**Calculated Poisson's ratio and Young's modulus of crystals that contain zinc**

We computed the Poisson's ratio and Young's modulus of 20 crystals that contain zinc at the PET-OMAD-S level in UPET, and the table gathers the values.

```
crystal          structure  Poisson's ratio  Young's modulus (GPa)
ZnGeN2                 R3m            0.289                 200.46
ZnAgPt2             P4/mmm            0.369                 139.61
MgZnO2               P-4m2            0.353                 113.44
ZnS            zinc blende            0.308                  87.18
CaZnAsF             P4/nmm            0.276                  84.83
Zn5SeS4                 Cm            0.308                  83.91
ZnSnAsP                 Cc            0.285                  82.39
Zn6Te4SeS             C222            0.299                  65.63
V2ZnCdO7              C2/m            0.386                  64.32
Zn2AlAgSe4           I-42m            0.329                  62.99
Zn3CdSe4                Cm            0.327                  60.87
MgZn2CdSeS3             Cm            0.339                  60.81
Na2MgZnAs2           P-4m2            0.252                  53.96
ZnCd2Se3             I-4m2            0.346                  50.40
Zn3CdHgTe5              Cc            0.320                  48.09
HgZnTe2              P-4m2            0.336                  44.07
Zn2CdHgP2BrCl           Cm            0.326                  36.28
Zn6P3I2Br             P31m            0.318                  33.99
LiZnPTeSe3              P1            0.296                  27.92
La3ZnAg2             P-3m1            0.435                  20.40
```

At the top end of the Poisson's ratio values sits La3ZnAg2 with 0.435. At the bottom end is Na2MgZnAs2 with 0.252. Comparing the Poisson's ratio with the Young's modulus, no clear trend emerges across these crystals. Averaged over the 3 crystals that contain arsenic, the Poisson's ratio is 0.271. For the remaining crystals it is 0.334.